**Calculated mean nearest-neighbour distance and density of crystals that contain silver**

Using optB88-vdW as implemented in SIESTA, the mean nearest-neighbour distance and density were calculated for 16 crystals that contain silver. The results are shown below. Unlike the other columns, the mean atomic mass comes straight from the formula and not from the calculations.

| crystal | structure | mean atomic mass (u) | mean nearest-neighbour distance (Å) | density (g/cm³) |
|---|---|---|---|---|
| La2TlCdAg4 | P4/mmm | 128.26 | 3.11 | 8.992 |
| Cs2AgBiBr6 | Fm-3m | 106.21 | 3.07 | 4.755 |
| Cd3Ag2Sn | C2/m | 111.95 | 3.02 | 8.711 |
| Ag3Sn | Pmmn | 110.58 | 2.97 | 9.374 |
| LiMgAgSn | F-43m | 64.46 | 2.93 | 5.550 |
| Ag3Au7Sn2Bi3 | P3m1 | 171.12 | 2.86 | 11.982 |
| InAg2 | P6_3/mmc | 110.19 | 2.84 | 9.220 |
| Al5Cu2Ag5 | P3m1 | 66.78 | 2.76 | 6.837 |
| Cs2AgAuBr2Cl4 | Fmmm | 87.23 | 2.72 | 4.844 |
| Ca2InAgSe4 | I-42m | 77.34 | 2.70 | 4.038 |
| CuAg | Pmma | 85.71 | 2.69 | 9.508 |
| CuAgPt | P3m1 | 122.17 | 2.68 | 13.348 |
| ZnIn2Ag2S5 | P3m1 | 67.11 | 2.47 | 4.322 |
| AlAg2BS4 | I-4 | 47.72 | 2.16 | 4.108 |
| Ag2O | Pn-3m | 77.25 | 2.08 | 6.909 |
| Ti2AgSbO6 | R3 | 42.14 | 2.00 | 5.274 |

Of the crystals in the table, CuAgPt has the highest density, 13.348 g/cm³, and Ca2InAgSe4 the lowest, 4.038 g/cm³. If we order the crystals by mean atomic mass, the density mostly increases along the list as well. Not every pair follows this. Although Ca2InAgSe4 has a higher mean atomic mass than Ti2AgSbO6 (77.34 u against 42.14 u), its density is lower (4.038 g/cm³ against 5.274 g/cm³). Why is Ca2InAgSe4 less dense than Ti2AgSbO6 when its atoms are heavier? Its atoms take up more room, 31.8 Å³ against 13.3 Å³ per atom, and that accounts for the difference. The 3 crystals that contain copper have a mean density of 9.898 g/cm³. The others have a mean of 6.775 g/cm³. The mean atomic mass is 87.23 u for Cs2AgAuBr2Cl4 and 85.71 u for CuAg, nearly the same. The density, however, is 4.844 g/cm³ for the first and 9.508 g/cm³ for the second.